Films with (110) faces compared by work function and surface energy

Below you will find 9 films with (110) faces, each with its work function and surface energy. These numbers were calculated, not measured: the method is LDA, and the program is VASP.

```json
[
  {"crystal": "ZrN(110)", "crystal structure": "rock salt", "film": "6.4 Å", "work function (eV)": 3.3, "surface energy (J/m²)": 3.14},
  {"crystal": "SrSi2(110)", "crystal structure": "I4_1/amd", "film": "7.7 Å", "work function (eV)": 3.6, "surface energy (J/m²)": 0.89},
  {"crystal": "Li2AgPd(110)", "crystal structure": "Heusler", "film": "6.3 Å", "work function (eV)": 4.0, "surface energy (J/m²)": 1.07},
  {"crystal": "MgAg(110)", "crystal structure": "CsCl type", "film": "9.1 Å", "work function (eV)": 4.1, "surface energy (J/m²)": 1.05},
  {"crystal": "InCdAg(110)", "crystal structure": "Fmmm", "film": "7.0 Å", "work function (eV)": 4.4, "surface energy (J/m²)": 0.84},
  {"crystal": "Al2CuAg(110)", "crystal structure": "P4mm", "film": "6.0 Å", "work function (eV)": 4.6, "surface energy (J/m²)": 1.27},
  {"crystal": "PbSe(110)", "crystal structure": "rock salt", "film": "14.9 Å", "work function (eV)": 4.6, "surface energy (J/m²)": 0.55},
  {"crystal": "Ga2CoRu(110)", "crystal structure": "P4/mmm", "film": "8.2 Å", "work function (eV)": 5.1, "surface energy (J/m²)": 2.01},
  {"crystal": "Co2Ni2Pd(110)", "crystal structure": "I4mm", "film": "5.3 Å", "work function (eV)": 5.2, "surface energy (J/m²)": 2.64}
]
```

The surface energy does not follow the work function in any clear way for these crystals. The highest surface energy belongs to ZrN(110) (3.14 J/m²), and the lowest to PbSe(110) (0.55 J/m²). The crystals that contain silver, 4 in all, have a mean surface energy of 1.06 J/m², while the other crystals have a mean of 1.85 J/m².